**Calculated formation energy, density and density of states near the Fermi level for crystals that contain palladium**

What follows is a table of formation energy, density and density of states near the Fermi level for 7 crystals that contain palladium, all of it calculated with vdW-DF-C09 in SIESTA.

| crystal | structure | formation energy (eV/atom) | density (g/cm³) | DOS within 0.2 eV of the Fermi level (states/eV per atom) |
|---|---|---|---|---|
| Li2PdH2 | I4/mmm | -0.477 | 4.19 | 0.1 |
| PdSi2 | fluorite | -0.183 | 5.50 | 0.3 |
| PdBi2 | I4/mmm | -0.209 | 11.80 | 0.4 |
| InAu2Pd | P4/mmm | -0.274 | 14.70 | 0.4 |
| PdP2 | I4/mmm | 0.158 | 6.22 | 0.5 |
| AuPdBi8 | C222 | -0.029 | 11.48 | 0.6 |
| Co2NiPdSn4 | P-3m1 | -0.152 | 8.89 | 0.6 |

Crystals with a higher formation energy mostly turn out to have a higher density of states near the Fermi level as well. The tendency does not hold for PdSi2 compared with InAu2Pd. Although the formation energy of PdSi2 is higher (-0.183 eV/atom against -0.274 eV/atom), its density of states near the Fermi level, 0.3 states/eV per atom, is lower than the 0.4 states/eV per atom of InAu2Pd.